The following table contains calculated values: the band gap and ionisation energy of 14 films that contain silicon, obtained with LDA in SIESTA.

| crystal | crystal structure | film | band gap (eV) | ionisation energy (eV) |
|---|---|---|---|---|
| SnSiO4(100) | P-42_1m | 6.7 Å | 1.86 | 7.88 |
| In2SiS(11-20) | R3m | 8.5 Å | 0.39 | 4.90 |
| ZrSiN2F2(010) | – | 7 Å, F at the surface | 2.69 | 6.07 |
| Hf3Si2O10(001) | – | 8 Å, Si at the surface | 3.21 | 7.37 |
| Si3N4(0001) | P6_3/m | 5.9 Å | 2.27 | 6.32 |
| SiSn(100) | Pmma | 16.6 Å, H-capped | 0.61 | 4.48 |
| ZnSiO3(100) | C2/m | 17.6 Å | 1.81 | 6.80 |
| LiZrSiP(100) | P4/nmm | 3.5 Å | 0.30 | 3.57 |
| Si3Ge(110) | Pmma | 4.1 Å, H-capped | 2.61 | 5.86 |
| ZnSiN2(11-20) | P3m1 | 6.1 Å | 1.50 | 5.57 |
| Zr3Si3Br2N6F4(010) | – | 7 Å, Br at the surface | 2.74 | 5.81 |
| SiC(110) | zinc blende | 4.6 Å, H-capped | 2.57 | 5.41 |
| SiO2(001) | rutile | 5.4 Å | 4.33 | 8.24 |
| HfSiO4(110) | I4_1/amd | 4.7 Å | 4.01 | 8.03 |

A tendency can be seen in the table: a larger band gap mostly comes with a higher ionisation energy. Zr3Si3Br2N6F4(010) and SnSiO4(100) form an exception: with band gap values of 2.74 eV and 1.86 eV, the ionisation energy of Zr3Si3Br2N6F4(010) (5.81 eV) is lower than that of SnSiO4(100) (7.88 eV). For the 5 crystals that contain oxygen, the band gap averages 3.04 eV, against 1.74 eV for the other crystals. The band gap is largest for SiO2(001), at 4.33 eV, and smallest for LiZrSiP(100), at 0.30 eV.